The table below holds the minimum direct gap and elastic constant C12 of 8 crystals of four elements, obtained from PBE calculations performed in the unnamed code.

```
crystal,structure,minimum direct gap (eV),C12 (GPa)
K4ZnSbAs,R3m,0.8,7.9
Sn2PbTe2Se,P3m1,0.2,21.1
Be3HgSeS3,P3m1,1.2,43.0
LuYSe2F2,R-3m,2.7,43.2
SrCaGe2O6,P4/mmm,1.0,101.7
ZrTiPb2O6,Fm-3m,2.5,103.8
ScAlGa2N4,P-42m,2.7,136.4
AlGaTeO6,P-42_1m,1.3,140.6
```

With similar elastic constants C12 of 43.0 GPa and 43.2 GPa, Be3HgSeS3 and LuYSe2F2 still differ markedly in minimum direct gap: 1.2 eV against 2.7 eV. A higher elastic constant C12 mostly goes with a larger minimum direct gap. The trend does not hold for AlGaTeO6 and LuYSe2F2. Although the elastic constant C12 of AlGaTeO6 is higher (140.6 GPa versus 43.2 GPa), its minimum direct gap, 1.3 eV, is smaller than that of LuYSe2F2, 2.7 eV.